### Table of distance to the site's neighbours, substitution energy and change in volume per atom for aluminium-doped crystals

Each row of the table is one of 8 aluminium-doped crystals. The columns give distance to the site's neighbours, substitution energy and change in volume per atom, calculated with SevenNet-l3i5 and the program SevenNet.

| crystal | crystal structure | defect | mean distance to neighbours (Å) | substitution energy (eV) | change in volume (%) |
|---|---|---|---|---|---|
| Sn2SeS3 | Ima2 | Al-doped, cell of 24 atoms | 2.4972 | −1.032 | −2.53 |
| Ti2CdPb | Pmmm | Al-doped, cell of 32 atoms | 2.9695 | −0.893 | −0.68 |
| GaCd2AgTe4 | I-42m | Al-doped, cell of 32 atoms | 2.6627 | −0.324 | −0.16 |
| GeSn | zinc blende | Al-doped, cell of 32 atoms | 2.5015 | −0.270 | −1.24 |
| Si3N4 | I-43d | Al-doped, cell of 56 atoms | 1.8615 | 0.182 | 0.52 |
| ScTiN2 | P4/mmm | Al-doped, cell of 32 atoms | 2.0824 | 1.692 | −1.53 |
| TiGeO4 | Pnc2 | Al-doped, cell of 24 atoms | 1.9391 | 2.033 | −1.13 |
| Hf3SnO8 | Immm | Al-doped, cell of 24 atoms | 1.9938 | 4.389 | −2.96 |

For Al-doped Hf3SnO8 the substitution energy is 4.389 eV, the highest value in the table. For Al-doped Sn2SeS3 it is −1.032 eV, the lowest value. Next we compare the distance to the site's neighbours with the substitution energy. Crystals with a larger distance to the site's neighbours mostly have a lower substitution energy. An example against the trend is Al-doped GaCd2AgTe4 compared with Al-doped Sn2SeS3. With 2.6627 Å against 2.4972 Å, Al-doped GaCd2AgTe4 has the larger distance to the site's neighbours. Its substitution energy, however, is higher: −0.324 eV against −1.032 eV. All defects here carry no charge. The energies refer to exchange of atoms with the pure elements.